## Crystals of two elements: c-axis product of resistivity and mean free path and basal-plane Drude plasma energy

For 14 crystals of two elements I ran PBE calculations in SIESTA 5.4.2 to get the c-axis product of resistivity and mean free path and basal-plane Drude plasma energy. The values are in the table. The crystal structures had been relaxed with PBEsol before these calculations. I took the mean atomic mass from the formula, not from the calculations.

| crystal | structure | c-axis product of resistivity and mean free path (×10⁻¹⁶ Ω m²) | basal-plane Drude plasma energy (eV) | mean atomic mass (u) |
|---|---|---|---|---|
| MoSi2 | I4/mmm | 43.6 | 2.155 | 50.7 |
| CaSi2 | R-3m | 36.4 | 2.111 | 32.1 |
| InBi | P4/nmm | 34.8 | 4.400 | 161.9 |
| Y2C | R-3m | 33.2 | 2.914 | 63.3 |
| WC | WC type | 28.0 | 3.295 | 97.9 |
| Ti2C | R-3m | 19.7 | 3.980 | 35.9 |
| MoC | WC type | 18.2 | 4.470 | 54.0 |
| Li3Ga2 | R-3m | 17.9 | 5.926 | 32.1 |
| CaLi | CsCl type | 10.9 | 5.525 | 23.5 |
| AuBi | P4/mmm | 9.0 | 8.651 | 203.0 |
| CuAu | P4/mmm | 8.7 | 8.381 | 130.3 |
| AlCu | P4/mmm | 6.5 | 7.484 | 45.3 |
| CuRh | P4/mmm | 5.6 | 7.232 | 83.2 |
| NiRu | R-3m | 4.9 | 7.928 | 79.9 |

MoSi2 has the largest c-axis product of resistivity and mean free path in the table (43.6 ×10⁻¹⁶ Ω m²), and NiRu has the smallest c-axis product of resistivity and mean free path (4.9 ×10⁻¹⁶ Ω m²). Crystals with a higher basal-plane Drude plasma energy mostly have a smaller c-axis product of resistivity and mean free path, though not in every case. Compare AuBi and CuRh. The basal-plane Drude plasma energy of AuBi is higher (8.651 eV against 7.232 eV), and still its c-axis product of resistivity and mean free path is larger (9.0 ×10⁻¹⁶ Ω m² against 5.6 ×10⁻¹⁶ Ω m²). The basal-plane Drude plasma energy hardly separates InBi from MoC (4.400 eV against 4.470 eV), while the c-axis product of resistivity and mean free path does: 34.8 ×10⁻¹⁶ Ω m² against 18.2 ×10⁻¹⁶ Ω m². Averaged over the 3 crystals that contain copper, the c-axis product of resistivity and mean free path is 6.9 ×10⁻¹⁶ Ω m². For the rest it is 23.3 ×10⁻¹⁶ Ω m².